# Values of ionisation energy, surface energy, band gap and electron affinity for films that contain tellurium

Below are 9 films that contain tellurium with their ionisation energy, surface energy, band gap and electron affinity. All values were calculated with PBEsol using GPAW.

```
crystal           crystal structure    film  ionisation energy (eV)  surface energy (J/m²)  band gap (eV)  electron affinity (eV)
TlMo3Te3(0001)               P6_3/m   9.1 Å                     4.5                  0.920          0.167                   4.376
Bi3SbTe4Se2(010)                 Cm   6.4 Å                     5.1                  0.413          0.341                   4.711
Pb5Te2Se3(100)                 C2/m  19.1 Å                     4.7                  0.396          0.605                   4.111
SnPb3Te2Se2(100)               C2/m  14.4 Å                     4.0                  0.378          0.294                   3.690
GeSnTeSe(010)                    Cm  10.4 Å                     4.6                  0.350          0.470                   4.111
Cd2TeS(11-20)                   R3m   6.5 Å                     5.5                  0.304          1.522                   3.984
Sb4Te3Se3(110)                  P-1   7.0 Å                     4.9                  0.281          0.659                   4.261
HgZnTe2(11-20)                  R3m   8.9 Å                     5.1                  0.217          1.129                   3.974
HgTe(10-10)                wurtzite  15.9 Å                     4.9                  0.155          0.232                   4.629
```

There is a general tendency here: the band gap is mostly larger where the ionisation energy is higher. HgTe(10-10) doesn't follow this tendency: its ionisation energy is higher than that of GeSnTeSe(010) (4.9 eV against 4.6 eV), yet its band gap is smaller (0.232 eV against 0.470 eV).

The same happens with Bi3SbTe4Se2(010) and Pb5Te2Se3(100): Bi3SbTe4Se2(010) has the higher ionisation energy, 5.1 eV versus 4.7 eV, while its band gap is smaller, 0.341 eV versus 0.605 eV. Among these, Cd2TeS(11-20) has the largest band gap (1.522 eV) and TlMo3Te3(0001) has the smallest band gap (0.167 eV).